**Films that contain oxygen: work function, surface energy and band gap**

The table that follows gathers 15 films that contain oxygen together with their work function, surface energy and band gap. The values are not measured but calculated, with PBEsol as implemented in VASP.

| crystal | crystal structure | film | work function (eV) | surface energy (J/m²) | band gap (eV) |
|---|---|---|---|---|---|
| CoPtSeO(11-20) | R3m | 9.2 Å | 5.15 | 0.68 | 0.000 |
| TaNbW2O8(010) | Cmm2 | 7.0 Å | 5.04 | 1.37 | 0.000 |
| ZnCuO2(110) | Pmma | 5.9 Å | 4.98 | 0.36 | 0.000 |
| TiO(10-11) | P-62m | 4.7 Å | 3.41 | 1.73 | 0.000 |
| LiCdO2(11-20) | R-3m | 9.6 Å | 5.57 | 0.97 | 0.000 |
| RhWS2O2(010) | Cmmm | 12.0 Å | 5.58 | 0.74 | 0.000 |
| InCuO2(11-20) | P3m1 | 5.1 Å | 4.75 | 0.75 | 0.000 |
| HfWO4(101) | P4/mmm | 11.5 Å | 3.82 | 1.05 | 0.000 |
| TiVO4(100) | I-4m2 | 5.6 Å | 4.70 | 0.66 | 0.000 |
| VO2(100) | P4_2/mnm | 11.3 Å | 5.76 | 0.70 | 0.000 |
| Na2LiSbO4(11-20) | P-6m2 | 5.4 Å | 4.16 | 0.40 | 0.000 |
| Ta2CoO6(001) | P4_2/mnm | 18.0 Å | 5.36 | 2.29 | 0.000 |
| NbWO4(010) | Cmmm | 3.5 Å | 5.10 | 1.45 | 0.000 |
| HfTa2O6(100) | I4/mmm | 7.1 Å | 3.03 | 1.00 | 0.000 |
| ZrTi2N2O(110) | I4mm | 6.6 Å | 2.40 | 1.27 | 0.000 |

For these crystals, surface energy and work function seem to vary independently of one another.